# Values of defect formation energy and gap between filled and empty levels in a set of sulfur vacancies in crystals that contain sulfur

Below are PBEsol values of defect formation energy and gap between filled and empty levels for 13 sulfur vacancies in crystals that contain sulfur, all calculated with VASP.

```
crystal,crystal structure,defect,defect formation energy (eV),gap between filled and empty levels (eV)
Pt2SnSe3S3,–,"S vacancy (site 3 of 3), sheet, cell of 26 atoms",2.2,0.40
Ge6Te3SeS2,P1,"S vacancy (site 1 of 2), cell of 23 atoms",2.2,0.00
In2CS,P3m1,"S vacancy, cell of 35 atoms",2.4,0.03
Zn2SeS,P3m1,"S vacancy, cell of 35 atoms",3.8,1.48
Al4TeSeS2,–,"S vacancy (site 2 of 2), sheet, cell of 31 atoms",3.0,1.11
La2SO2,P-3m1,"S vacancy, cell of 29 atoms",4.9,0.19
AlGaS3,R3c,"S vacancy, cell of 39 atoms",2.6,1.55
Pb4Se3S,Pmmm,"S vacancy, cell of 31 atoms",2.1,0.00
Ge2TeS,Pm,"S vacancy, cell of 31 atoms",1.8,0.00
Mg2SeS,C2/m,"S vacancy, −2.4% biaxial strain in the (11-20) plane, cell of 71 atoms",4.1,1.07
Cd2SeS,P-4m2,"S vacancy, +3% biaxial strain in the (001) plane, cell of 31 atoms",2.8,1.35
K3NaS2O8,P-3m1,"S vacancy, cell of 27 atoms",13.8,1.72
Pb6SeS5,P-3m1,"S vacancy (site 3 of 3), cell of 35 atoms",2.0,0.14
```

A higher defect formation energy mostly goes with a larger gap between filled and empty levels, though not in every case. Compared with the S vacancy in AlGaS3, the S vacancy in La2SO2 has a higher defect formation energy (4.9 eV versus 2.6 eV) and yet a smaller gap between filled and empty levels (0.19 eV versus 1.55 eV).